Worked example: elastic constant C44 and minimum optical phonon frequency of crystals of space group F-43m that contain indium

The table below lists the elastic constant C44 and minimum optical phonon frequency of 9 crystals of space group F-43m that contain indium, all calculated with PET-MAD-S 1.6 in UPET.

| crystal | C44 (GPa) | min. optical phonon at Γ (cm⁻¹) |
|---|---|---|
| LiIn2Cu | 12 | 30.38 |
| Ta4InTe4Se4 | 18 | 41.18 |
| CsRbInCuCl6 | 20 | 41.19 |
| LiIn2Ag | 16 | 59.75 |
| InCu2Au | 26 | 90.76 |
| CaLiIn2 | 9 | 101.06 |
| InCu2Ag | 40 | 106.94 |
| InCuAgPd | 53 | 115.97 |
| InBH4S | 2 | 129.83 |

The minimum optical phonon frequency does not follow the elastic constant C44 in any recognisable way in this set. Of the crystals in the table, InBH4S has the highest minimum optical phonon frequency, 129.83 cm⁻¹, and LiIn2Cu has the lowest, 30.38 cm⁻¹.